## Mean nearest-neighbour distance, density and formation energy of crystals that contain oxygen

Below are 11 crystals that contain oxygen. Their mean nearest-neighbour distance, density and formation energy come from calculations with MACE-MPA-0 in MACE 0.3.16. We did not calculate the mean atomic mass. It comes directly from the formula of each crystal.

| crystal | structure | mean nearest-neighbour distance (Å) | mean atomic mass (u) | density (g/cm³) | formation energy (eV/atom) |
|---|---|---|---|---|---|
| HfHgO3 | R-3c | 2.137 | 85 | 10.62 | -2.344 |
| HfSnO4 | Pmmn | 2.053 | 60 | 8.71 | -2.661 |
| KBa2Ta3O9 | P-3m1 | 2.214 | 67 | 8.03 | -2.962 |
| InAg5AsO6 | P312 | 2.085 | 63 | 7.56 | -0.759 |
| LuAlO3 | R3m | 1.939 | 50 | 7.30 | -3.449 |
| Zr3HfO8 | Cmmm | 2.213 | 48 | 7.10 | -3.504 |
| LaTiSnO6 | I-4 | 2.028 | 45 | 5.31 | -2.543 |
| Na3PtO2 | P4_2/mnm | 2.159 | 49 | 4.90 | -1.108 |
| Mg3Zn5O8 | P3m1 | 1.996 | 33 | 4.45 | -2.019 |
| SO3 | R-3c | 1.721 | 20 | 4.06 | -0.394 |
| SiGeO4 | P6_3mc | 1.636 | 27 | 2.37 | -2.325 |

KBa2Ta3O9 has the largest mean nearest-neighbour distance in the table, at 2.214 Å. SiGeO4 has the smallest mean nearest-neighbour distance, at 1.636 Å. Crystals with a larger mean nearest-neighbour distance mostly have a higher mean atomic mass as well. This is a trend, not a strict rule. An exception is Zr3HfO8. Its mean nearest-neighbour distance is larger than that of HfSnO4, at 2.213 Å against 2.053 Å. Its mean atomic mass is lower, though, at 48 u against 60 u.